Calculated density of states near the Fermi level, mean nearest-neighbour distance and formation energy of crystals that contain indium

Listed below are 11 crystals that contain indium with their density of states near the Fermi level, mean nearest-neighbour distance and formation energy, as obtained from PBEsol calculations in VASP 6.6.1. The mean atomic mass follows directly from the formula of each crystal and is not a result of the calculations.

```
crystal             DOS within 0.2 eV of the Fermi level (states/eV per atom)  mean atomic mass (u)  mean nearest-neighbour distance (Å)  formation energy (eV/atom)
VIn3O6 (R3)                                                             0.511                    49                                 2.04                      -1.776
Ga4InSb2N3 (Cm)                                                         0.133                    68                                 2.11                      -0.095
InNi4Si (P-6m2)                                                         0.575                    63                                 2.37                      -0.244
InCo2Ni (I4/mmm)                                                        1.324                    73                                 2.59                       0.130
InNiAg (I4mm)                                                           0.475                    94                                 2.65                       0.013
AlIn2SbP2 (P-3m1)                                                       0.365                    73                                 2.70                      -0.103
LiIn2Ru (Heusler)                                                       0.493                    84                                 2.78                      -0.161
CeIn3Hg2Rh (P-4m2)                                                      1.166                   141                                 2.86                      -0.349
InAg7AuBi (Pm)                                                          0.285                   128                                 2.86                       0.034
TbInAs (P-6m2)                                                          3.046                   116                                 2.90                      -0.524
InAg (WC type)                                                          0.279                   111                                 2.92                       0.004
```

The largest mean nearest-neighbour distance in the table belongs to InAg (2.92 Å), the smallest mean nearest-neighbour distance to VIn3O6 (2.04 Å). The table shows a tendency for the mean atomic mass to be higher in crystals whose mean nearest-neighbour distance is larger. The tendency does not hold in every case. Compare InAg and CeIn3Hg2Rh: the former has the larger mean nearest-neighbour distance (2.92 Å against 2.86 Å), but its mean atomic mass is lower (111 u against 141 u).